Minimum optical phonon frequency and maximum zone-centre phonon frequency without LO shift for crystals that contain arsenic

I calculated the minimum optical phonon frequency and maximum zone-centre phonon frequency without LO shift for 13 crystals that contain arsenic with SevenNet-l3i5+D3(BJ), using SevenNet 0.13.0, and list the results below. Unlike the other columns, the mean atomic mass is fixed by the formula.

```
crystal,structure,min. optical phonon at Γ (cm⁻¹),"max. phonon at Γ, no LO shift (cm⁻¹)",mean atomic mass (u)
Al3In2As5,C2,66.38,345.73,69
MgSiAs2,I-42d,66.37,374.51,51
GaInAs2,P-4m2,65.02,223.92,84
As2S3,C2/m,62.41,359.66,49
AlInAs2,R3m,57.82,332.64,73
As2Se3,C2/m,55.02,236.38,77
AuAsP2S7,C2,42.82,694.54,51
CdSnAs2,I-42d,38.62,208.91,95
As2Te3,C2/m,35.30,184.45,107
Cd2AsBr,R3m,33.53,207.46,95
Ge3As4,I-43d,25.40,234.31,74
Ga4SbAs4P,Cm,-26.77,354.68,73
As2Te2O,R3m,-326.23,289.87,84
```

As a rule, a higher maximum zone-centre phonon frequency without LO shift goes with a lower mean atomic mass here, with some exceptions. As2Te2O and Ge3As4 go against this: As2Te2O has the higher maximum zone-centre phonon frequency without LO shift of the two (289.87 cm⁻¹ against 234.31 cm⁻¹), yet its mean atomic mass is higher (84 u against 74 u). As2S3 and Ga4SbAs4P have nearly the same maximum zone-centre phonon frequency without LO shift (359.66 cm⁻¹ and 354.68 cm⁻¹) but clearly different mean atomic mass (49 u and 73 u).

The phonon table uses negative numbers for imaginary frequencies. I read any such value as a sign that this form of the structure is not stable.